All entries are calculated values: the elastic constant C13, elastic constant C44, Poisson's ratio and elastic constant C33 of 7 crystals that contain gallium, computed with PBEsol+D3(BJ) using SIESTA.

```
crystal  structure  C13 (GPa)  C44 (GPa)  Poisson's ratio  C33 (GPa)
Ga2SeS       P-6m2      16.96       18.1            0.233      51.33
Ga2AsP       P-4m2      55.43       59.4            0.248     121.08
Ga3As2P       P3m1      37.07       40.4            0.250     154.93
GaP       wurtzite      37.64       41.0            0.252     188.46
GaAs      wurtzite      30.53       33.9            0.253     156.54
Ga2AsP        P3m1      34.83       36.9            0.255     175.12
GaN       wurtzite      92.72       84.7            0.268     372.58
```

Poisson's ratio and elastic constant C33 are positively correlated in this set: crystals whose Poisson's ratio is higher mostly have a higher elastic constant C33. GaAs and GaP run counter to this tendency. With 0.253, GaAs has a higher Poisson's ratio than GaP with 0.252, but a lower elastic constant C33: 156.54 GPa compared with 188.46 GPa. Among these crystals, GaN has the highest elastic constant C33 (372.58 GPa) and Ga2SeS the lowest elastic constant C33 (51.33 GPa). For GaN 372.58 GPa, GaP 188.46 GPa, GaAs 156.54 GPa, where only one element changes down a group, each step brings a drop in the elastic constant C33.